We ran PET-OMat-S calculations in UPET 0.3.1 for 10 films that contain molybdenum. The table shows the resulting surface energy and mean nearest-neighbour distance.

\begin{tabular}{lrrrr}
\hline
crystal & crystal structure & film & surface energy (J/m²) & mean nearest-neighbour distance (Å) \\
\hline
MoN(110) & I4/mmm & 8.0 Å & 1.7 & 2.006 \\
TaMoN2(10-10) & P-3m1 & 4.9 Å & 1.7 & 2.115 \\
Ta3Mo3N4(110) & P4mm & 6.5 Å & 1.8 & 2.097 \\
MoSi2(001) & I4/mmm & 7.8 Å & 2.1 & 2.540 \\
VMoN2(10-10) & P6\_3/mmc & 4.8 Å & 2.1 & 2.018 \\
TiTa4Mo5(110) & P4/mmm & 9.0 Å & 2.5 & 2.700 \\
Nb2Mo3(100) & C2/m & 6.5 Å & 2.6 & 2.613 \\
Ta5MoC6(100) & C2/m & 14.1 Å & 2.7 & 2.179 \\
NbWMo(010) & Fmm2 & 9.0 Å & 2.7 & 2.714 \\
W2Mo(010) & Fmmm & 4.5 Å & 2.9 & 2.591 \\
\hline
\end{tabular}

In this table, mean nearest-neighbour distance and surface energy tend to rise together. TiTa4Mo5(110) breaks the pattern when set beside Ta5MoC6(100). Its mean nearest-neighbour distance is larger (2.700 Å against 2.179 Å). Its surface energy, however, is lower (2.5 J/m² against 2.7 J/m²).